For 10 crystals that contain hydrogen we calculated the volume per atom and density with PBEsol, using VASP, and collected the results in the table below. The column with the mean atomic mass was not calculated. It is simply worked out from the chemical formula.

| crystal | structure | mean atomic mass (u) | volume per atom (Å³) | density (g/cm³) |
|---|---|---|---|---|
| LiH | P3_221 | 3.97 | 7.85 | 0.8 |
| MgH2 | CdI2 type | 8.77 | 11.31 | 1.3 |
| H18C8N4O5 | C2 | 7.15 | 8.12 | 1.5 |
| Be16H | Pm | 8.54 | 7.67 | 1.8 |
| HF | CsCl type | 10.00 | 5.90 | 2.8 |
| GeSnH6 | I4/m | 24.67 | 13.14 | 3.1 |
| SnH2 | rutile | 40.24 | 13.16 | 5.1 |
| VH | NiAs type | 25.98 | 7.68 | 5.6 |
| HfH3 | R-3c | 45.38 | 8.28 | 9.1 |
| Ta2H | C222 | 120.97 | 12.68 | 15.8 |

Ta2H has the highest density in the table, at 15.8 g/cm³. The lowest density belongs to LiH, at 0.8 g/cm³. Across the table, a higher mean atomic mass tends to go with a higher density.

Compare MgH2 with H18C8N4O5. Although MgH2 has the higher mean atomic mass (8.77 u, against 7.15 u), its density of 1.3 g/cm³ is lower than the 1.5 g/cm³ of H18C8N4O5. With a volume per atom of 11.31 Å³ against 8.12 Å³, MgH2 is less dense than H18C8N4O5 even though its atoms are heavier on average.